The table gives density of states near the Fermi level, maximum atomic spin moment and work function of 8 films that contain cobalt. These are calculated values, obtained with vdW-DF in SIESTA. All geometries come from a prior relaxation with PBEsol.

```
crystal      crystal structure                     film  DOS within 0.2 eV of the Fermi level (states/eV per atom)  max. spin moment of an atom (μB)  work function (eV)
Co2Pd(100)                Immm                    5.2 Å                                                      1.102                             1.964                 4.2
CoNiRu(010)             P2_1/m                    6.4 Å                                                      1.538                             1.615                 4.2
Co2Ir3(001)                  –  10 Å, Co at the surface                                                      1.330                             1.799                 3.9
CoNi6(100)                C2/m                   14.9 Å                                                      1.372                             1.662                 4.3
CoNiB(110)                Fmmm                    7.1 Å                                                      0.979                             1.177                 4.6
CoRu(0001)                   –   8 Å, Co at the surface                                                      1.369                             1.547                 4.3
CoSi(110)            CsCl type                    7.8 Å                                                      0.681                             0.229                 4.8
CoNi2(0001)          CdI2 type                   12.0 Å                                                      1.269                             1.690                 4.6
```

In most cases, a larger maximum atomic spin moment goes with a smaller work function. Compare CoNi2(0001) and CoNiRu(010). Maximum atomic spin moment: 1.690 μB and 1.615 μB. Work function: 4.6 eV and 4.2 eV. So CoNi2(0001) has the larger maximum atomic spin moment but the larger work function. The maximum atomic spin moment of Co2Pd(100) is the largest in the set (1.964 μB). The maximum atomic spin moment of CoSi(110) is the smallest (0.229 μB).